**Values of net spin moment per atom and density of states near the Fermi level for crystals that contain copper**

The table lists net spin moment per atom and density of states near the Fermi level for 8 crystals that contain copper. All values were calculated with rSCAN in VASP. Before these calculations, all structures were relaxed with PBE.

```
crystal  structure  net moment per atom (μB)  DOS within 0.2 eV of the Fermi level (states/eV per atom)
CoCu          R-3m                      0.90                                                       0.53
NiCuRh        I4mm                      0.53                                                       0.94
CoCu3        P-6m2                      0.46                                                       0.49
ZnCuO2      Pmc2_1                      0.25                                                       0.53
CuSnO3        C2/m                      0.20                                                       0.30
GaCuO2        P3m1                      0.06                                                       0.33
ZrCu     CsCl type                      0.00                                                       1.39
CoCuAu        P3m1                      0.00                                                       0.59
```

- Of the crystals in the table, ZrCu has the highest density of states near the Fermi level, at 1.39 states/eV per atom. The lowest density of states near the Fermi level belongs to CuSnO3, at 0.30 states/eV per atom.
- Sorting the table by the net spin moment per atom does not bring the densities of states near the Fermi level into any clear order.
- The 3 crystals that contain oxygen have a mean density of states near the Fermi level of 0.39 states/eV per atom. For the others the mean is 0.79 states/eV per atom.